We calculated the volume per atom, formation energy and density of 18 crystals of space group P3m1 with PBEsol in VASP. The results are collected in the table below. Only the mean atomic mass does not come from the calculations. It is computed from the formula.

```json
[
  {"crystal": "YScBN3", "volume per atom (Å³)": 10.2, "formation energy (eV/atom)": -0.7257, "mean atomic mass (u)": 31.12, "density (g/cm³)": 5.06},
  {"crystal": "Cu4Ag2AuSn", "volume per atom (Å³)": 15.3, "formation energy (eV/atom)": 0.1736, "mean atomic mass (u)": 98.20, "density (g/cm³)": 10.65},
  {"crystal": "MgZnGe2O4", "volume per atom (Å³)": 14.2, "formation energy (eV/atom)": -1.3644, "mean atomic mass (u)": 37.37, "density (g/cm³)": 4.38},
  {"crystal": "InCoNi2Sb", "volume per atom (Å³)": 15.1, "formation energy (eV/atom)": -0.0604, "mean atomic mass (u)": 82.58, "density (g/cm³)": 9.09},
  {"crystal": "HfTi2MoN4", "volume per atom (Å³)": 9.9, "formation energy (eV/atom)": -1.4676, "mean atomic mass (u)": 53.28, "density (g/cm³)": 8.90},
  {"crystal": "Ni6Ru2Si3Ge", "volume per atom (Å³)": 11.4, "formation energy (eV/atom)": -0.4544, "mean atomic mass (u)": 59.27, "density (g/cm³)": 8.61},
  {"crystal": "TiTa2Nb3N6", "volume per atom (Å³)": 10.5, "formation energy (eV/atom)": -1.4167, "mean atomic mass (u)": 64.38, "density (g/cm³)": 10.21},
  {"crystal": "Ga2In4Sb5P", "volume per atom (Å³)": 31.0, "formation energy (eV/atom)": -0.0736, "mean atomic mass (u)": 103.21, "density (g/cm³)": 5.53},
  {"crystal": "In3TlSb4", "volume per atom (Å³)": 35.1, "formation energy (eV/atom)": 0.0012, "mean atomic mass (u)": 129.49, "density (g/cm³)": 6.12},
  {"crystal": "Al4AsN3", "volume per atom (Å³)": 13.3, "formation energy (eV/atom)": -0.9853, "mean atomic mass (u)": 28.11, "density (g/cm³)": 3.52},
  {"crystal": "MgCdSn8Se10", "volume per atom (Å³)": 31.4, "formation energy (eV/atom)": -0.3806, "mean atomic mass (u)": 93.81, "density (g/cm³)": 4.96},
  {"crystal": "YAuSe2", "volume per atom (Å³)": 26.0, "formation energy (eV/atom)": -0.9862, "mean atomic mass (u)": 110.95, "density (g/cm³)": 7.09},
  {"crystal": "Si5PbC6", "volume per atom (Å³)": 11.5, "formation energy (eV/atom)": 0.1664, "mean atomic mass (u)": 34.97, "density (g/cm³)": 5.05},
  {"crystal": "Si7Ge2Sn7", "volume per atom (Å³)": 26.2, "formation energy (eV/atom)": 0.1537, "mean atomic mass (u)": 73.30, "density (g/cm³)": 4.65},
  {"crystal": "Zn2CdHgSe4", "volume per atom (Å³)": 25.4, "formation energy (eV/atom)": -0.4895, "mean atomic mass (u)": 94.96, "density (g/cm³)": 6.20},
  {"crystal": "In2NiAg2Au", "volume per atom (Å³)": 17.0, "formation energy (eV/atom)": -0.0474, "mean atomic mass (u)": 116.84, "density (g/cm³)": 11.40},
  {"crystal": "AlGa4B3As4N4", "volume per atom (Å³)": 13.7, "formation energy (eV/atom)": -0.2358, "mean atomic mass (u)": 43.38, "density (g/cm³)": 5.27},
  {"crystal": "Al3GaP2N2", "volume per atom (Å³)": 15.2, "formation energy (eV/atom)": -0.5597, "mean atomic mass (u)": 30.08, "density (g/cm³)": 3.29}
]
```

The largest volume per atom in the table belongs to In3TlSb4 (35.1 Å³), and the smallest to HfTi2MoN4 (9.9 Å³). The mean atomic mass and the volume per atom tend to rise together: a higher mean atomic mass usually goes with a larger volume per atom.

Compare TiTa2Nb3N6 and Al3GaP2N2. TiTa2Nb3N6 has the higher mean atomic mass, 64.38 u against 30.08 u. Its volume per atom, however, is smaller: 10.5 Å³ against 15.2 Å³. For the 3 crystals that contain selenium, the mean volume per atom is 27.6 Å³, compared with 16.6 Å³ for the others.

Some of these crystals exist only on paper. Calculations like these do not show which of them can be made.